For 16 crystals that contain zirconium, the table lists basal-plane Drude plasma energy and product of resistivity and mean free path. These are calculated values, obtained with PBE in VASP. The mean atomic mass isn't a calculated result, of course: it follows directly from the formula.

```
crystal    structure  basal-plane Drude plasma energy (eV)  mean atomic mass (u)  resistivity × mean free path (×10⁻¹⁶ Ω m²)
ZrHf           P-3m1                                  3.85                134.86                                       14.98
Zr2VN3        I4/mmm                                  6.47                 45.90                                       10.53
Zr2CN           R-3m                                  6.44                 52.12                                       10.57
ZrBe5            R32                                  3.70                 22.71                                       17.83
ZrHfC2        P4/mmm                                  3.15                 73.43                                       30.77
Zr2N          rutile                                  3.20                 65.48                                       14.45
ZrHf           P-6m2                                  3.81                134.86                                       16.80
Zr2HfCN2        P3m1                                  7.08                 66.83                                        9.08
ZrS           P4/nmm                                  6.94                 61.64                                        9.03
ZrWMoC2          R3m                                  4.77                 79.01                                        9.53
ZrTiC2          R-3m                                  3.30                 40.78                                       26.61
ZrNiPtSi2      I-4m2                                  4.08                 80.23                                       10.54
ZrHf2C2N        I4mm                                  5.47                 81.04                                       14.02
Zr2CrCN2       P-3m1                                  4.81                 45.74                                       13.55
ZrTiN2         P-6m2                                  3.36                 41.78                                       14.36
ZrHf         WC type                                  3.85                134.86                                       15.31
```

The table suggests that the product of resistivity and mean free path tends to be smaller in crystals whose basal-plane Drude plasma energy is higher, at least as a rule. Zr2CN has a higher basal-plane Drude plasma energy than ZrWMoC2 (6.44 eV against 4.77 eV), but its product of resistivity and mean free path, 10.57 ×10⁻¹⁶ Ω m², is larger than that of ZrWMoC2, 9.53 ×10⁻¹⁶ Ω m².

With a basal-plane Drude plasma energy of 3.15 eV, ZrHfC2 is very close to Zr2N at 3.20 eV. Their product of resistivity and mean free path is another matter, at 30.77 ×10⁻¹⁶ Ω m² and 14.45 ×10⁻¹⁶ Ω m² respectively. Zr2HfCN2 has the highest basal-plane Drude plasma energy in the table, at 7.08 eV, and ZrHfC2 the lowest, at 3.15 eV.